Mean nearest-neighbour distance and effective hole mass of crystals that contain nitrogen

For this report, 7 crystals that contain nitrogen were studied. Their mean nearest-neighbour distance and effective hole mass, as calculated with r2SCAN in GPAW, are shown in the table.

\begin{tabular}{lrrr}
\hline
crystal & structure & mean nearest-neighbour distance (Å) & hole mass (mₑ) \\
\hline
TaN & I4\_1md & 2.215 & 0.19 \\
NaTaN2 & R-3m & 2.204 & 0.37 \\
GaN & zinc blende & 1.966 & 0.37 \\
GeSnN2 & Ima2 & 1.955 & 0.57 \\
Zn3MoN4 & Pmn2\_1 & 1.918 & 1.45 \\
KN3 & P4/mmm & 1.616 & 2.04 \\
AgNO3 & R-3c & 1.495 & 2.30 \\
\hline
\end{tabular}

The effective hole mass ranges from 0.19 mₑ for TaN up to 2.30 mₑ for AgNO3. As a rough trend, the mean nearest-neighbour distance is smaller for crystals whose effective hole mass is larger.